# Table of change in volume per atom and gap between filled and empty levels for point defects in crystals that contain gallium

This entry holds the change in volume per atom and gap between filled and empty levels of 8 point defects in crystals that contain gallium, as calculated with r2SCAN+D3(BJ) in the unnamed code.

```
crystal      crystal structure                      defect  change in volume (%)  gap between filled and empty levels (eV)
Ga2In2TeSe3                R3m  As-doped, cell of 32 atoms                −1.204                                      0.00
Al2GaTe3                  C2/m  Si-doped, cell of 36 atoms                −0.926                                      0.00
Ga4Te3Se                 P-3m1  Sb-doped, cell of 48 atoms                −0.901                                      0.00
Al3Ga5Se8                 P3m1                    16.7% Cd                 0.387                                      0.00
AlGa7Se5S3                P3m1  In-doped, cell of 48 atoms                 0.864                                      1.56
GaSb               zinc blende  Sc-doped, cell of 32 atoms                 1.688                                      0.71
ZnGa2S4                  P-42m  Cd-doped, cell of 28 atoms                 2.195                                      2.53
GaN                   wurtzite  Bi-doped, cell of 36 atoms                 3.628                                      1.19
```

The 3 crystals that contain tellurium have a mean gap between filled and empty levels of 0.00 eV, the others one of 1.20 eV. In most pairs of crystals, the one with the larger gap between filled and empty levels also has the larger change in volume per atom. The tendency does not hold for In-doped AlGa7Se5S3 and Sc-doped GaSb. Although In-doped AlGa7Se5S3 has the larger gap between filled and empty levels, 1.56 eV compared with 0.71 eV, its change in volume per atom of 0.864 % is smaller than the 1.688 % of Sc-doped GaSb.